For 15 crystals that contain nitrogen I calculated the mean nearest-neighbour distance, elastic constant C12 and density with SevenNet-0, using SevenNet, and collected the results in the table below. Keep in mind that the mean atomic mass comes from the formula, not from the calculations.

| crystal | mean nearest-neighbour distance (Å) | mean atomic mass (u) | C12 (GPa) | density (g/cm³) |
|---|---|---|---|---|
| BaZnNF (P4/nmm) | 2.395 | 58.9 | 49.50 | 5.830 |
| HfTi2Nb2N5 (R3m) | 2.174 | 53.0 | 197.71 | 8.285 |
| ZrHf2NbN4 (P4/mmm) | 2.212 | 74.6 | 278.43 | 10.552 |
| Al2In2Sb2PN (P3m1) | 2.332 | 71.5 | 50.71 | 4.675 |
| Nb4N (Pm-3m) | 2.349 | 77.1 | 155.42 | 7.838 |
| RbTaN2 (R-3m) | 2.341 | 73.6 | 123.50 | 8.171 |
| Ta3V2N5 (P-6m2) | 2.169 | 71.5 | 207.88 | 11.636 |
| Y3AlIn2N6 (P3m1) | 2.152 | 50.6 | 92.82 | 5.097 |
| Y3GaN4 (R-3m) | 2.366 | 49.1 | 141.02 | 6.018 |
| MgGa2N2F2 (F-43m) | 1.975 | 32.8 | 98.53 | 4.288 |
| Ti2InN3 (P-3m1) | 2.175 | 42.1 | 173.07 | 6.559 |
| Sc4InN5 (R-3m) | 2.261 | 36.5 | 120.78 | 5.165 |
| Ta2VN3 (P-6) | 2.063 | 75.8 | 235.21 | 11.437 |
| VW2N3 (P-6m2) | 2.153 | 76.8 | 264.00 | 12.804 |
| HfTiCN (P4/mmm) | 2.217 | 63.1 | 276.49 | 9.440 |

The highest elastic constant C12 in the table belongs to ZrHf2NbN4 (278.43 GPa). The lowest belongs to BaZnNF (49.50 GPa). There is a general tendency for the elastic constant C12 to be higher when the density is higher, but it is a tendency, not a strict rule. BaZnNF and MgGa2N2F2 go against the trend. The density is higher for BaZnNF (5.830 g/cm³ versus 4.288 g/cm³), but the elastic constant C12 of BaZnNF (49.50 GPa) is lower than that of MgGa2N2F2 (98.53 GPa). We see the same kind of exception with Ta3V2N5 and HfTiCN. Although the density of Ta3V2N5 is higher (11.636 g/cm³ against 9.440 g/cm³), its elastic constant C12 is lower: 207.88 GPa for Ta3V2N5 versus 276.49 GPa for HfTiCN. The 3 crystals that contain hafnium have a mean elastic constant C12 of 250.88 GPa, and the rest have a mean of 142.70 GPa.